# Values of volume per atom and formation energy for a set of crystals that contain tungsten

Below are the volume per atom and formation energy of 11 crystals that contain tungsten, all calculated with rev-vdW-DF2 in CP2K.

```
crystal,structure,volume per atom (Å³),formation energy (eV/atom)
Hf2WMoSe8,Pmm2,22.882,-0.804
WSnSeS3,P3m1,21.048,-0.379
TiTaWN3,Pm,10.146,-1.363
WMoBi2I2,P-6m2,27.179,0.540
WMo3TeSe3S4,Pm,20.155,-0.785
WSe3,P6/mmm,32.628,0.268
Ta2WMoSe8,Imm2,21.791,-0.699
W3MoS12,P4,24.301,-0.454
ZrW3Se2S6,Imm2,19.728,-0.975
WSnS4,P-3m1,20.272,-0.432
W4TeSe4S3,P3m1,20.480,-0.614
```

Of all the crystals here, WSe3 has the largest volume per atom (32.628 Å³) and TiTaWN3 the smallest (10.146 Å³). Crystals with a larger volume per atom mostly have a higher formation energy as well, though not in every case. Against this, Hf2WMoSe8 has a larger volume per atom than WSnS4 (22.882 Å³ against 20.272 Å³), while its formation energy is lower: -0.804 eV/atom against -0.432 eV/atom.